**Crystals of space group Cm that contain selenium: mean nearest-neighbour distance and minimum optical phonon frequency**

This table lists the mean nearest-neighbour distance and minimum optical phonon frequency of 10 crystals of space group Cm that contain selenium, as calculated with PET-OMAD-S in UPET.

```
crystal	mean nearest-neighbour distance (Å)	min. optical phonon at Γ (cm⁻¹)
In4Te2SeS	2.822	-35
MgPb3Se2S2	2.789	44
Sn4Se3S5	2.610	54
Cd4TeSe2S	2.601	28
Al4Te2SeS	2.576	-119
TiSn3Se4S4	2.538	47
Zn2Cd2TeSe3	2.533	28
MgZn3Hg2Se6	2.495	14
Cu2HgGeTeSeS2	2.368	33
HfCu2HgSeS3	2.338	35
```

Minimum optical phonon frequency ranges from −119 cm⁻¹ for Al4Te2SeS to 54 cm⁻¹ for Sn4Se3S5. Across the table, knowing the mean nearest-neighbour distance of a crystal says little about its minimum optical phonon frequency. Minimum optical phonon frequency averages −13 cm⁻¹ among the 5 crystals that contain tellurium and 39 cm⁻¹ among the others. As is usual for phonon tables, imaginary frequencies appear with a negative sign. A structure with such a frequency is not stable in this form.